The data set covers 7 crystals that contain calcium. For each crystal it gives transverse speed of sound, static permittivity and lattice thermal conductivity at 300 K, calculated with PBEsol using VASP 6.6.1.

```
crystal	transverse speed of sound (km/s)	static relative permittivity	lattice thermal conductivity at 300 K (W/(m K))
CaHgF4 (P4/nmm)	2.057	9.3	2
CaHgF4 (P4/mmm)	2.075	9.4	3
Ca3PCl3 (Pm-3m)	3.463	10.5	4
Ca3AsCl3 (Pm-3m)	3.159	10.7	4
Ca2MgSe3 (P-3m1)	2.956	13.5	6
CaMg2AsP (P3m1)	3.718	15.3	5
CaTi2PbO6 (Pmm2)	2.447	28.5	3
```

The transverse speed of sound ranges from 2.057 km/s for CaHgF4 (P4/nmm) to 3.718 km/s for CaMg2AsP. Crystals with a higher transverse speed of sound mostly have a higher lattice thermal conductivity at 300 K as well. Ca3PCl3 and Ca2MgSe3 are one exception to this. The transverse speed of sound of Ca3PCl3 is higher (3.463 km/s against 2.956 km/s). Its lattice thermal conductivity at 300 K is lower (4 W/(m K) against 6 W/(m K)).